# Data on maximum gap near the Fermi level and substitution energy for zinc-doped crystals that contain oxygen

Calculations with PBE in Quantum ESPRESSO 7.5 gave the maximum gap near the Fermi level and substitution energy shown here for 8 zinc-doped crystals that contain oxygen.

```
crystal     crystal structure                      defect  max. gap near the Fermi level (eV)  substitution energy (eV)
NaLiNb2O6                  R3  Zn-doped, cell of 40 atoms                                2.79                       2.7
Ga2O3                    R-3c  Zn-doped, cell of 40 atoms                                2.25                       2.9
Mg2Al3GaO8               C2/m  Zn-doped, cell of 28 atoms                                3.10                       3.0
NaLiN2O6                  R-3  Zn-doped, cell of 40 atoms                                2.67                       3.2
AlInCu2O4                C2/m  Zn-doped, cell of 32 atoms                                0.97                       3.9
Li2ZrO3                  C2/c  Zn-doped, cell of 36 atoms                                3.78                       4.0
AlNi2SbO6                  R3  Zn-doped, cell of 40 atoms                                0.89                       4.3
Al2O3                    R-3c  Zn-doped, cell of 40 atoms                                5.25                       6.0
```

Of all entries, Zn-doped Al2O3 has the largest maximum gap near the Fermi level, 5.25 eV, and Zn-doped AlNi2SbO6 the smallest maximum gap near the Fermi level, 0.89 eV. Sorting the entries by substitution energy does not bring the maximum gap near the Fermi level into any clear order.